Table of formation energy and lattice parameter a for crystals of space group P4/mmm that contain selenium

We calculated the formation energy and lattice parameter a of 6 crystals of space group P4/mmm that contain selenium with AM05 in SIESTA. The results are collected in the table below.

<table>
<tr><th>crystal</th><th>formation energy (eV/atom)</th><th>a (Å)</th></tr>
<tr><td>Pt2SeO</td><td>0.5332</td><td>3.5332</td></tr>
<tr><td>Pt2SeS</td><td>0.1078</td><td>3.6223</td></tr>
<tr><td>LiInSe</td><td>-0.5073</td><td>3.7285</td></tr>
<tr><td>Mg3ZnSe4</td><td>-1.0377</td><td>3.8523</td></tr>
<tr><td>Pb2SeS</td><td>-0.6051</td><td>4.2860</td></tr>
<tr><td>Na4SeS</td><td>-1.0844</td><td>4.7347</td></tr>
</table>

Na4SeS has the largest lattice parameter a, 4.7347 Å. Pt2SeO has the smallest, 3.5332 Å. When the crystals are compared by formation energy, those with a higher formation energy mostly have a smaller lattice parameter a. Compare Pb2SeS and Mg3ZnSe4. Pb2SeS has the higher formation energy, -0.6051 eV/atom against -1.0377 eV/atom. Its lattice parameter a, however, is larger: 4.2860 Å against 3.8523 Å. Averaged over the 3 crystals that contain sulfur, the lattice parameter a is 4.2143 Å. Averaged over the rest, it is 3.7047 Å.